Table of densities of states near the Fermi level for crystals of space group Pmmm

The table below gives calculated densities of states near the Fermi level for 10 crystals of space group Pmmm, obtained with AM05 as implemented in SIESTA 5.4.2. All structures were relaxed with PBEsol in an earlier step, and were not relaxed again for these calculations. Please note that the mean atomic mass is fixed by the formula alone and is not one of the calculated quantities.

```
crystal   mean atomic mass (u)  DOS within 0.2 eV of the Fermi level (states/eV per atom)
TiAl                      37.4                                                      0.947
Al2Cu                     39.2                                                      0.301
AlNiCuMo                  61.3                                                      1.045
Mn4Fe3Pt                  72.8                                                      1.325
Fe3Ni4Pt                  74.7                                                      0.866
MnInNiRh                  82.8                                                      0.408
Fe3Pd4Pt                  98.5                                                      0.807
Mn2PdPt                  102.8                                                      0.467
Co2PdPt                  104.8                                                      1.209
CoNiPt2                  126.9                                                      1.185
```

The mean atomic mass of a crystal here gives little indication of its density of states near the Fermi level. Mn2PdPt and Co2PdPt have nearly the same mean atomic mass (102.8 u and 104.8 u) but clearly different values of density of states near the Fermi level (0.467 states/eV per atom and 1.209 states/eV per atom). Of the crystals listed, Al2Cu has the lowest density of states near the Fermi level (0.301 states/eV per atom) and Mn4Fe3Pt the highest (1.325 states/eV per atom).